# Nitrogen-doped crystals: calculated change in volume per atom, distance to the site's neighbours and substitution energy

The table lists the change in volume per atom, distance to the site's neighbours and substitution energy of 13 nitrogen-doped crystals, calculated with rev-vdW-DF2 in VASP 6.6.1.

| crystal | crystal structure | defect | change in volume (%) | mean distance to neighbours (Å) | substitution energy (eV) |
|---|---|---|---|---|---|
| Ta2CuS4 | P3m1 | N-doped, cell of 28 atoms | -1.5 | 1.93 | 1.43 |
| ZnSnPb2O5 | P3m1 | N-doped, cell of 36 atoms | -1.6 | 2.17 | 3.42 |
| TaWS4 | P-3m1 | N-doped, cell of 36 atoms | -0.4 | 2.03 | 1.28 |
| WMoSe3S | P3m1 | N-doped, cell of 24 atoms | -1.7 | 2.01 | 1.16 |
| PbC2O4 | P-1 | N-doped, cell of 28 atoms | 0.0 | 1.31 | 2.95 |
| TiMoTe2S2 | P-6m2 | N-doped, cell of 24 atoms | -2.4 | 2.04 | 1.71 |
| GeS | Pnma | N-doped, cell of 32 atoms | -1.2 | 1.94 | 2.07 |
| ZnSnS2 | R-3m | N-doped, cell of 32 atoms | -6.6 | 1.92 | 1.47 |
| W2Se3S | P3m1 | N-doped, cell of 24 atoms | -1.6 | 2.02 | 0.87 |
| MoTeS | P6_3mc | N-doped, cell of 24 atoms | -0.9 | 2.00 | 1.78 |
| TiPtS4 | P-3m1 | N-doped, cell of 24 atoms | -3.5 | 1.94 | 1.16 |
| SnS2 | CdI2 type | N-doped, cell of 27 atoms | -1.5 | 2.20 | 2.90 |
| CrWSe2S2 | P3m1 | N-doped, cell of 24 atoms | -1.3 | 1.88 | 1.70 |

Of all entries, N-doped SnS2 has the largest distance to the site's neighbours, 2.20 Å, and N-doped PbC2O4 the smallest, 1.31 Å. The distance to the site's neighbours does not follow the change in volume per atom in any clear way here. The 3 crystals that contain tin have a mean distance to the site's neighbours of 2.10 Å, the others a mean of 1.91 Å. Each defect is neutral, and its energy is defined by exchange of atoms with the pure elements.